Calculated values (PET-MAD-S 1.6, UPET) of the mean nearest-neighbour distance and density for 19 crystals of three elements follow. Unlike the other columns, the mean atomic mass needs no calculation beyond the formula.

| crystal | structure | mean nearest-neighbour distance (Å) | density (g/cm³) | mean atomic mass (u) |
|---|---|---|---|---|
| HfTiSi2 | Pmn2_1 | 2.5108 | 7.4 | 70.6 |
| GaInAs2 | R-3m | 2.7163 | 6.6 | 83.6 |
| Zr2InN | P6_3/mmc | 2.4872 | 7.4 | 77.8 |
| ZnGa2S4 | I-4 | 2.2938 | 3.8 | 47.6 |
| Si4GeC | Pm | 2.1063 | 3.3 | 32.8 |
| CoPd3Si4 | Pm | 2.3567 | 7.3 | 61.3 |
| CdHg3S4 | P3m1 | 2.5608 | 6.7 | 105.3 |
| TiTaSi2 | Pm | 2.5778 | 7.7 | 71.2 |
| Al4GaP5 | I-4m2 | 2.3683 | 2.7 | 33.3 |
| CaLiBr3 | cubic perovskite | 3.0507 | 2.7 | 57.3 |
| Ti5MoN6 | C2/m | 2.1068 | 6.1 | 34.9 |
| ZrTa3C4 | Pm-3m | 2.2605 | 12.3 | 85.3 |
| AgBiS | Pnma | 2.5265 | 6.9 | 116.3 |
| Ti2P4S | P-6m2 | 2.3359 | 2.7 | 36.0 |
| VRuO4 | Cmmm | 1.9056 | 6.0 | 36.0 |
| Al2CuRh | P4mm | 2.4991 | 6.7 | 55.1 |
| YVO4 | I4_1/a | 1.8271 | 4.8 | 34.0 |
| Mg2PtO4 | Imma | 1.9986 | 6.6 | 44.0 |
| LuAlO3 | P6_3/mmc | 1.9196 | 7.4 | 50.0 |

Mean nearest-neighbour distance ranges from 1.8271 Å for YVO4 to 3.0507 Å for CaLiBr3. Crystals with a larger mean nearest-neighbour distance mostly have a higher mean atomic mass as well. An exception: Al4GaP5, with mean nearest-neighbour distance 2.3683 Å, has a mean atomic mass of 33.3 u, while LuAlO3, with mean nearest-neighbour distance 1.9196 Å, has 50.0 u. So Al4GaP5 has the larger mean nearest-neighbour distance, but its mean atomic mass is lower. The mean nearest-neighbour distance hardly separates Zr2InN (2.4872 Å) from AgBiS (2.5265 Å). Their mean atomic mass does: 77.8 u against 116.3 u.